Computed Young's modulus, bulk modulus, minimum optical phonon frequency and volume per atom for crystals that contain nitrogen

Below are Young's modulus, bulk modulus, minimum optical phonon frequency and volume per atom for 12 crystals that contain nitrogen. All numbers come from our own SevenNet-l3i5 calculations in SevenNet.

| crystal | Young's modulus (GPa) | bulk modulus (GPa) | min. optical phonon at Γ (cm⁻¹) | volume per atom (Å³) |
|---|---|---|---|---|
| MnCu3N (P4/mmm) | 122 | 184.6 | -65 | 11.45 |
| YSc4AlN6 (C2) | 309 | 197.7 | 126 | 11.69 |
| V4CrN5 (I4/m) | 177 | 281.3 | -89 | 8.81 |
| TiNb5N6 (P-3m1) | 195 | 279.8 | 61 | 10.83 |
| HfSi5N8 (Pm) | 166 | 199.4 | 54 | 11.67 |
| ScAl5N6 (R3) | 238 | 180.2 | 183 | 11.19 |
| TiCr4CN4 (P3m1) | 379 | 340.3 | 98 | 8.60 |
| ZrGe5N8 (R-3m) | 285 | 192.1 | 46 | 10.96 |
| Sn2SN2 (Immm) | 125 | 99.3 | -102 | 17.50 |
| VWCN (Pmm2) | 457 | 367.0 | 143 | 9.70 |
| ScAlN2O8 (C2) | 47 | 26.7 | 107 | 11.58 |
| Ga2CdGeN4 (I-4) | 200 | 164.2 | 138 | 12.64 |

For the volume per atom, Sn2SN2 leads the table with 17.50 Å³, and TiCr4CN4 comes last with 8.60 Å³. We see a general tendency for a higher bulk modulus to go with a smaller volume per atom. Not every pair follows the pattern. For YSc4AlN6 and ScAl5N6, the bulk moduli are 197.7 GPa and 180.2 GPa, so YSc4AlN6 has the higher bulk modulus, yet the volumes per atom are 11.69 Å³ and 11.19 Å³, and the volume per atom of YSc4AlN6 is the larger one. One more counterexample comes from HfSi5N8 and MnCu3N. For bulk modulus, we get 199.4 GPa for HfSi5N8 and 184.6 GPa for MnCu3N. For volume per atom, we get 11.67 Å³ for HfSi5N8 and 11.45 Å³ for MnCu3N. So HfSi5N8 has the higher bulk modulus but the larger volume per atom. Reading the table: negative frequencies are imaginary ones, and they show that this form of the structure is not stable.